We report the distance to the site's neighbours and change in volume per atom of 6 copper-doped crystals that contain tellurium. The values were obtained from PBEsol calculations in the unnamed plane-wave code.

| crystal | crystal structure | defect | mean distance to neighbours (Å) | change in volume (%) |
|---|---|---|---|---|
| CdTe | wurtzite | Cu-doped, cell of 36 atoms | 2.566 | −2.003 |
| Ge3TeSeS | P3m1 | Cu-doped, cell of 24 atoms | 2.278 | −1.493 |
| CdPb3Te4 | R-3m | Cu-doped, cell of 32 atoms | 2.862 | −1.980 |
| Zn5CdTe5S | P3m1 | Cu-doped, cell of 48 atoms | 2.528 | −1.689 |
| HgTe | zinc blende | Cu-doped, cell of 32 atoms | 2.551 | −2.560 |
| CdAg2GeTe2Se2 | C2 | Cu-doped, cell of 32 atoms | 2.472 | −1.455 |

The distance to the site's neighbours is largest for Cu-doped CdPb3Te4 and smallest for Cu-doped Ge3TeSeS. In most cases, the crystals with the larger change in volume per atom have the smaller distance to the site's neighbours. The tendency does not hold for Cu-doped CdPb3Te4 and Cu-doped HgTe. Although Cu-doped CdPb3Te4 has a larger change in volume per atom, −1.980 % compared with −2.560 %, its distance to the site's neighbours of 2.862 Å is larger than the 2.551 Å of Cu-doped HgTe.